# Data for films with (010) faces: band gap and electron affinity

The table lists the band gap and electron affinity of 6 films with (010) faces, calculated with HSE06 in VASP.

| crystal | crystal structure | film | band gap (eV) | electron affinity (eV) |
|---|---|---|---|---|
| Sr2MgSb2(010) | Cmc2_1 | 8.8 Å | 1.34 | 2.0 |
| ZnInAgTe3(010) | Cm | 6.7 Å | 1.75 | 3.8 |
| KTlO(010) | C2/m | 7.2 Å | 2.05 | 2.0 |
| InAlN2(010) | Pna2_1 | 13.3 Å | 2.51 | 3.7 |
| SrN6(010) | Fddd | 14.4 Å | 4.75 | 1.6 |
| BaMgF4(010) | Cmc2_1 | 21.9 Å | 8.57 | 0.9 |

- A larger band gap mostly goes with a smaller electron affinity in these crystals.
- An exception is InAlN2(010): its band gap is larger than that of Sr2MgSb2(010) (2.51 eV against 1.34 eV), yet its electron affinity is larger (3.7 eV against 2.0 eV).
- The electron affinity ranges from 0.9 eV for BaMgF4(010) to 3.8 eV for ZnInAgTe3(010).